The table below lists the band gaps of 15 crystals of space group P2_1/m, as calculated with r2SCAN in VASP. All structures had already been relaxed with rev-vdW-DF2. The calculations here used those structures. Unlike the other columns, the mean atomic mass needs no calculation. The formula gives it.

```
crystal	mean atomic mass (u)	band gap (eV)
GeSnSeS	75.59	0.777
SnPbO2	89.48	0.788
MoO3	35.99	2.062
HfPtSe4	114.91	0.731
Pb3SO6	74.97	3.231
ZrPtSe4	100.36	0.600
NbPtSe4	100.64	0.000
CdSnO2	65.78	0.740
WMoO6	46.97	1.428
ReWTe4	146.74	0.000
SrSnO2	59.58	1.979
ReWS4	83.05	0.000
PtSnSe4	104.95	0.397
ReWSe4	114.32	0.000
PbSeO3	66.83	3.308
```

The band gap and the mean atomic mass tend to move in opposite directions in this table. A crystal with a larger band gap will most often have a lower mean atomic mass. A few may break the pattern. The trend does not hold for every pair. Compare HfPtSe4 with ReWS4. The band gap of HfPtSe4 is 0.731 eV, that of ReWS4 is 0.000 eV. But the mean atomic mass of HfPtSe4 is higher, at 114.91 u against 83.05 u. HfPtSe4 and CdSnO2 have nearly equal band gap, 0.731 eV and 0.740 eV. Yet for HfPtSe4 the mean atomic mass is 114.91 u, and for CdSnO2 it is 65.78 u. Split the table in two. The 3 crystals that contain lead have a mean band gap of 2.442 eV. The others have a mean of 0.726 eV.